Crystals of three elements and their band gaps

Calculated values of band gaps are reported here for 16 crystals of three elements. They were obtained with GPAW at the MS2 level. The crystal structures had previously been relaxed with PBEsol. The mean atomic mass is fixed by the chemical formula and is therefore not a result of the calculations.

```
crystal,structure,mean atomic mass (u),band gap (eV)
MgGeO2,Pm,32,2.050
Al2GaP3,I-4m2,36,1.950
K2TiCl6,Fm-3m,38,2.523
InAlN2,Cm,42,1.310
ScIn3O6,R3,49,2.396
Be4GaRe,F-43m,49,0.000
CoAsS,P2_13,55,1.343
Al3SbAs2,P3m1,59,1.065
CaFe2As2,I4/mmm,60,0.000
GaAlAs2,Cm,62,1.665
Ga2BAs3,P3m1,63,0.497
Rb4MoS4,P-43m,63,0.951
TiNiSb,half-Heusler,76,0.000
NbAlRu2,Heusler,81,0.000
Ni2AgSn,Heusler,86,0.000
Ta3CN2,Amm2,97,0.000
```

A similar mean atomic mass does not imply a similar band gap: GaAlAs2 and Ga2BAs3 have a mean atomic mass of 62 u and 63 u respectively, whereas their band gaps are 1.665 eV and 0.497 eV. As a rule, though not in every case, the band gap is smaller for crystals whose mean atomic mass is higher. A comparison of GaAlAs2 and Be4GaRe runs against this tendency. GaAlAs2 has the higher mean atomic mass of the two (62 u against 49 u), while its band gap (1.665 eV) is larger than that of Be4GaRe (0.000 eV). Another such case involves Ga2BAs3 and CaFe2As2. Here Ga2BAs3 has the higher mean atomic mass (63 u versus 60 u), whereas its band gap (0.497 eV) is larger than that of CaFe2As2 (0.000 eV).